## Arsenic-doped crystals: substitution energy and distance to the site's neighbours

The table lists the substitution energy and distance to the site's neighbours of 12 arsenic-doped crystals. All values were calculated with PET-OMAD-S in UPET.

| crystal | crystal structure | defect | substitution energy (eV) | mean distance to neighbours (Å) |
|---|---|---|---|---|
| Cd3Te2Se | C2 | As-doped, cell of 24 atoms | 1.368 | 2.60 |
| Ta3NbS8 | – | As-doped, sheet, cell of 36 atoms | 2.146 | 2.62 |
| WMoSi4 | P2_1/m | As-doped, cell of 24 atoms | 1.016 | 2.65 |
| Ba3Al3SiGe2 | R32 | As-doped, cell of 36 atoms | -0.655 | 2.54 |
| La2Sb | I4/mmm | As-doped, cell of 30 atoms | -0.347 | 3.24 |
| Si3Ge | R3 | As-doped, cell of 24 atoms | 0.369 | 2.45 |
| SiGe | Pmm2 | As-doped, cell of 24 atoms | 0.442 | 2.46 |
| Cu2GeTeS2 | Imm2 | As-doped, cell of 30 atoms | 1.110 | 2.36 |
| Ti8Si7Ge | C2/m | As-doped, cell of 32 atoms | 0.130 | 2.80 |
| TiSi2 | Cmcm | As-doped, cell of 30 atoms | 0.456 | 2.79 |
| PdPtSi2 | P2_1/m | As-doped, −3% biaxial strain in the (010) plane, cell of 32 atoms | 0.934 | 2.65 |
| Si9Ge5 | R3m | As-doped, cell of 42 atoms | 0.432 | 2.43 |

The substitution energy is highest for As-doped Ta3NbS8, at 2.146 eV, and lowest for As-doped Ba3Al3SiGe2, at -0.655 eV. Between the distance to the site's neighbours and the substitution energy, this table shows no clear connection.

With 2.62 Å and 2.65 Å, As-doped Ta3NbS8 and As-doped PdPtSi2 have almost equal distances to the site's neighbours. Their substitution energies, 2.146 eV and 0.934 eV, are clearly apart. Crystals that contain silicon, 8 in all, average 0.391 eV in substitution energy, against 1.069 eV for the rest. The defects are neutral. Their energies are for atoms exchanged with the pure elements.